## Calculated defect formation energy, outward shift of the neighbours and maximum shift of a host atom of silicon vacancies

The table lists the defect formation energy, outward shift of the neighbours and maximum shift of a host atom of 11 silicon vacancies, calculated with r2SCAN in the unnamed code.

```
crystal	crystal structure	defect	defect formation energy (eV)	mean outward shift of neighbours (Å)	max. shift of a host atom (Å)
HfTi7Si8	Pm	Si vacancy (site 7 of 8), cell of 31 atoms	2.7	-0.02	0.15
Ni3PdSi4	Pm	Si vacancy (site 2 of 4), cell of 31 atoms	1.4	-0.01	0.20
Si3Sn	R-3m	Si vacancy (next to 4 Si), cell of 31 atoms	3.5	-0.02	0.31
Si11Sn	R3	Si vacancy (site 2 of 7), cell of 23 atoms	3.5	-0.19	0.57
V3Si	Pm-3n	Si vacancy, cell of 31 atoms	5.2	0.04	0.05
Co2NiSi6	I4/mmm	Si vacancy (next to 4 Co), cell of 44 atoms	2.5	-0.12	0.12
Si6GeC5	Cm	Si vacancy (site 4 of 6), cell of 35 atoms	4.6	0.22	1.24
NiSi	Pmmn	Si vacancy, cell of 31 atoms	1.1	-0.01	0.14
Co3NiSi8	Cmmm	Si vacancy (next to 3 Co and 1 Ni), cell of 23 atoms	2.6	-0.01	0.03
LaIrSi3	I4mm	Si vacancy (5-fold site), cell of 44 atoms	1.9	0.17	0.21
WMo2Si6	C222	Si vacancy (next to 2 Mo, 5 Si and 3 W), cell of 35 atoms	1.3	-0.05	0.17
```

The outward shift of the neighbours spans from -0.19 Å for the Si vacancy in Si11Sn to 0.22 Å for the Si vacancy in Si6GeC5. No consistent trend connects the defect formation energy with the outward shift of the neighbours here.

Each defect is neutral. The reference for exchanged atoms is the corresponding pure element.